Calculated values of the ionisation energy, electron affinity and minimum direct gap are reported for 10 films with (001) faces. All calculations were performed with GPAW 26.7.0 at the HSE06@PBE level. The geometries used here were obtained from an earlier relaxation with PBEsol.

| crystal | crystal structure | film | ionisation energy (eV) | electron affinity (eV) | minimum direct gap (eV) |
|---|---|---|---|---|---|
| CaSeO4(001) | I4_1/a | 11.6 Å | 8.97 | 3.5 | 5.50 |
| SnO2(001) | rutile | 8.0 Å | 7.86 | 5.7 | 2.18 |
| RbLiF2(001) | C2/c | 3.9 Å | 7.85 | 0.9 | 6.98 |
| ZrO2(001) | I4_1/amd | 10.7 Å | 7.15 | 2.0 | 5.31 |
| TeO2(001) | P4_32_12 | 5.6 Å | 6.63 | 4.6 | 2.23 |
| SnS2(001) | Fd-3m | 10.4 Å | 6.59 | 4.8 | 1.79 |
| BiSeCl(001) | Pnma | 11.2 Å | 6.38 | 4.0 | 2.47 |
| AgAsO2(001) | C2 | 12.6 Å | 6.07 | 2.6 | 3.74 |
| Si(001) | diamond | 6.8 Å, H-capped | 5.70 | 3.3 | 2.39 |
| NaH(001) | rock salt | 16.8 Å | 4.91 | 0.8 | 4.70 |

As a general tendency, crystals whose electron affinity is larger have a smaller minimum direct gap. An exception is provided by CaSeO4(001) and AgAsO2(001): CaSeO4(001) has the larger electron affinity (3.5 eV against 2.6 eV), yet its minimum direct gap is larger (5.50 eV against 3.74 eV).